I calculated the elastic constant C44 and Young's modulus for 8 crystals that contain ruthenium with PBE, using VASP, and list the results below.

```
crystal   structure  C44 (GPa)  Young's modulus (GPa)
NbCoRu2      P4/mmm        170                  313.0
TaAlRu2      P4/mmm        109                  305.7
Al2CoRu     Heusler        122                  281.0
TiRuO4      P-42_1m        112                  253.3
Al2CuRu      P4/mmm        100                  211.8
FeRu2Pb     Heusler         83                  184.6
Ca2RuH6       Fm-3m         36                   99.6
Ag3Ru    Cu3Au type         59                   81.4
```

NbCoRu2 has the highest Young's modulus in the table, at 313.0 GPa, and Ag3Ru the lowest, at 81.4 GPa. I see a general tendency for elastic constant C44 and Young's modulus to increase together. The tendency does not hold for Al2CoRu and TaAlRu2. Although Al2CoRu has the higher elastic constant C44, 122 GPa compared with 109 GPa, its Young's modulus of 281.0 GPa is lower than the 305.7 GPa of TaAlRu2. The 3 crystals that contain aluminium have a mean Young's modulus of 266.2 GPa, against 186.4 GPa for the others.